For 11 crystals of space group P1, the table lists density, mean nearest-neighbour distance and band gap. These are calculated values, obtained with PBEsol in VASP. The mean atomic masses come straight from the chemical formulae rather than from the calculations.

| crystal | density (g/cm³) | mean atomic mass (u) | mean nearest-neighbour distance (Å) | band gap (eV) |
|---|---|---|---|---|
| Pd5Pt3Se8 | 9.33 | 109.32 | 2.4303 | 0.0 |
| InCuSeS | 5.36 | 72.35 | 2.3562 | 0.0 |
| ZnCu2GeTeSe3 | 5.76 | 78.70 | 2.4114 | 0.0 |
| Si4Ge4SnPb3 | 6.07 | 95.26 | 2.4799 | 0.0 |
| Al4B4Sb2AsP5 | 3.73 | 39.03 | 2.1215 | 0.0 |
| AlIn7O12 | 7.19 | 51.14 | 2.0680 | 1.1 |
| SiSeS | 3.26 | 46.37 | 2.1925 | 2.5 |
| ScTa2AlO8 | 7.50 | 46.82 | 1.9336 | 3.1 |
| SiGe3N4O2 | 4.15 | 33.40 | 1.7347 | 3.3 |
| Na2H6SeSO10 | 2.41 | 16.15 | 1.3564 | 3.9 |
| BPSO3 | 2.63 | 20.31 | 1.5590 | 4.8 |

Averaged over the 5 crystals that contain oxygen, the band gap is 3.2 eV. For the others it is 0.4 eV. There is a general tendency for the mean nearest-neighbour distance to be smaller where the band gap is larger. SiSeS has a larger band gap than Al4B4Sb2AsP5 (2.5 eV against 0.0 eV), but its mean nearest-neighbour distance, 2.1925 Å, is larger than that of Al4B4Sb2AsP5, 2.1215 Å.